# Table of effective hole mass and band gap for crystals of space group R3

CP2K 2026.2 was used with rev-vdW-DF2 to calculate the effective hole mass and band gap of the 7 crystals of space group R3 tabulated below. Geometry relaxation was done separately with PBE, and the resulting structures were used as they stood. Please note that the mean atomic mass is fixed by the formula alone and is not one of the calculated quantities.

| crystal | hole mass (mₑ) | band gap (eV) | mean atomic mass (u) |
|---|---|---|---|
| Ga5InN6 | 0.33 | 1.1 | 45.6 |
| TiAg2WS6 | 0.88 | 0.3 | 64.0 |
| ZrSi5C6 | 1.10 | 1.1 | 25.3 |
| HfSi5C6 | 1.11 | 1.4 | 32.6 |
| KLiTa2O6 | 1.55 | 2.6 | 50.4 |
| TiSi5C6 | 1.57 | 1.7 | 21.7 |
| Li2TaNbO6 | 1.84 | 4.1 | 38.4 |

The values of effective hole mass span from 0.33 mₑ (Ga5InN6) up to 1.84 mₑ (Li2TaNbO6). On the whole, effective hole mass and band gap rise together: where the effective hole mass is larger, the band gap tends to be larger as well.

The trend does not hold for TiAg2WS6 and Ga5InN6. Although TiAg2WS6 has the larger effective hole mass of the two (0.88 mₑ versus 0.33 mₑ), its band gap of 0.3 eV is smaller than that of Ga5InN6 (1.1 eV). Along TiSi5C6 1.57 mₑ, ZrSi5C6 1.10 mₑ, HfSi5C6 1.11 mₑ, where one element is swapped for its heavier group neighbour at each step, the effective hole mass does not follow a single direction.